Poisson's ratio, density and elastic constant C13 of crystals of space group P-6m2

We calculated Poisson's ratio, density and elastic constant C13 for 6 crystals of space group P-6m2 with LDA. VASP was used for all runs. The results are listed below.

<table>
<tr><th>crystal</th><th>Poisson's ratio</th><th>density (g/cm³)</th><th>C13 (GPa)</th></tr>
<tr><td>LaScO3</td><td>0.3546</td><td>4.3</td><td>60</td></tr>
<tr><td>SiSn</td><td>0.2642</td><td>4.6</td><td>30</td></tr>
<tr><td>Y4As2S3</td><td>0.3039</td><td>4.6</td><td>37</td></tr>
<tr><td>CsBa2PI2</td><td>0.2950</td><td>4.7</td><td>17</td></tr>
<tr><td>WMo3N4</td><td>0.2517</td><td>11.2</td><td>239</td></tr>
<tr><td>TaNbN2</td><td>0.2239</td><td>11.9</td><td>166</td></tr>
</table>

For TaNbN2 the density is 11.9 g/cm³, the highest value here. For LaScO3 it is 4.3 g/cm³, the lowest value. The Poisson's ratio and the density tend to move in opposite directions in this table. The tendency does not hold for CsBa2PI2 and SiSn. Here CsBa2PI2 has the higher Poisson's ratio, 0.2950 against 0.2642, but a higher density, 4.7 g/cm³ against 4.6 g/cm³.